## Calculated lattice thermal conductivity at 300 K and mean nearest-neighbour distance of crystals that contain gallium

For 11 crystals that contain gallium, the lattice thermal conductivity at 300 K and mean nearest-neighbour distance given below were calculated with PET-OMAD-S+D3(BJ) using UPET 0.3.1.

```
crystal     structure  lattice thermal conductivity at 300 K (W/(m K))  mean nearest-neighbour distance (Å)
AlGaIn4As6       P3m1                                              9.9                                 2.52
AlGaIn2As4        R3m                                             12.6                                 2.49
Al2GaAs3        I-4m2                                             33.5                                 2.43
AlGaIn4P6        P3m1                                             24.1                                 2.43
Al2GaInP4       I-42m                                             24.9                                 2.36
Al2GaP3          P3m1                                             44.0                                 2.34
Al2GaP3          Imm2                                             37.3                                 2.34
GaAlP2           P3m1                                             45.8                                 2.34
AlGa3P4           R3m                                             48.8                                 2.34
Al2GaInN4       I-42m                                             74.8                                 1.93
Ga3AlN4           R3m                                            122.2                                 1.91
```

Mean nearest-neighbour distance and lattice thermal conductivity at 300 K tend to move in opposite directions, a larger mean nearest-neighbour distance mostly going with a lower lattice thermal conductivity at 300 K. Although the mean nearest-neighbour distance of Al2GaAs3 is larger than that of Al2GaInP4 (2.43 Å against 2.36 Å), its lattice thermal conductivity at 300 K is higher (33.5 W/(m K) against 24.9 W/(m K)). Among these crystals the lattice thermal conductivity at 300 K is highest for Ga3AlN4 (122.2 W/(m K)) and lowest for AlGaIn4As6 (9.9 W/(m K)).